We ran PBEsol calculations in VASP for 11 crystals that contain copper. The table shows the resulting formation energy, density and mean nearest-neighbour distance. Note the difference: the mean atomic mass is not computed. It is fixed by the formula.

| crystal | structure | mean atomic mass (u) | formation energy (eV/atom) | density (g/cm³) | mean nearest-neighbour distance (Å) |
|---|---|---|---|---|---|
| SrZnCuGe2 | I-4m2 | 72.36 | -0.413 | 6.415 | 2.6573 |
| Al6CoCu4Rh | P2/m | 48.16 | -0.295 | 5.945 | 2.4805 |
| NdCu2BiSe2O2 | P4mm | 83.78 | -1.324 | 8.313 | 2.3857 |
| MgCdCu4Si2Se8 | Pm | 67.43 | -0.443 | 5.132 | 2.3607 |
| Nb2CuSi2 | Immm | 61.11 | -0.578 | 7.083 | 2.4449 |
| Zr4Cu3Ir | P4/mmm | 93.47 | -0.317 | 9.146 | 2.8035 |
| AlCuSn2O6 | Pmm2 | 42.39 | -1.487 | 6.061 | 2.0099 |
| Ti2ZnCuSi4 | P-4m2 | 42.12 | -0.513 | 5.152 | 2.5186 |
| NiCu4Pd7Sn4 | P-43m | 95.79 | -0.378 | 10.700 | 2.6540 |
| AlGaNi2Cu2Ru2 | P4mm | 67.92 | -0.136 | 9.324 | 2.4779 |
| InCuSiO4 | I2_12_12_1 | 38.64 | -1.743 | 5.212 | 1.7694 |

Compare the mean nearest-neighbour distance and formation energy columns. Mostly, where the mean nearest-neighbour distance is larger, the formation energy is higher too. The trend is not strict. For SrZnCuGe2 the mean nearest-neighbour distance is 2.6573 Å, for AlGaNi2Cu2Ru2 it is 2.4779 Å. So SrZnCuGe2 has the larger mean nearest-neighbour distance. But the formation energy of SrZnCuGe2 (-0.413 eV/atom) is lower than that of AlGaNi2Cu2Ru2 (-0.136 eV/atom).

Likewise, Nb2CuSi2 does not follow the trend when set against MgCdCu4Si2Se8. Its mean nearest-neighbour distance is larger (2.4449 Å versus 2.3607 Å). But its formation energy is lower (-0.578 eV/atom versus -0.443 eV/atom). Of all crystals in the table, AlGaNi2Cu2Ru2 has the highest formation energy (-0.136 eV/atom). InCuSiO4 has the lowest formation energy (-1.743 eV/atom).